### Crystals of space group Pmm2: band gaps

VASP calculations with optB88-vdW gave the band gaps of the 10 crystals of space group Pmm2 set out in the table. The geometries used here come from an earlier relaxation with PBEsol. No calculation was needed for the mean atomic mass, which is fixed by the formula.

| crystal | band gap (eV) | mean atomic mass (u) |
|---|---|---|
| Al5InP6 | 1.463 | 36 |
| Al2Ga4AsP5 | 1.515 | 47 |
| W3MoO12 | 0.339 | 52 |
| Al5InAs6 | 1.297 | 58 |
| Al5InSb6 | 0.997 | 82 |
| GaIn3As4 | 0.000 | 89 |
| Ga5InSb5N | 0.000 | 91 |
| Ga5InSb5P | 0.000 | 92 |
| CdAg5Sn2 | 0.000 | 111 |
| ZnCdHg2Te4 | 0.000 | 136 |

Where the mean atomic mass is higher, the band gap is mostly smaller, though not in every case. Compare Al2Ga4AsP5 and Al5InP6. Although Al2Ga4AsP5 has the higher mean atomic mass (47 u, with 36 u for Al5InP6), its band gap is larger, at 1.515 eV against 1.463 eV. Of the crystals listed, 4 contain aluminium. Their mean band gap is 1.318 eV, whilst the others come to 0.057 eV.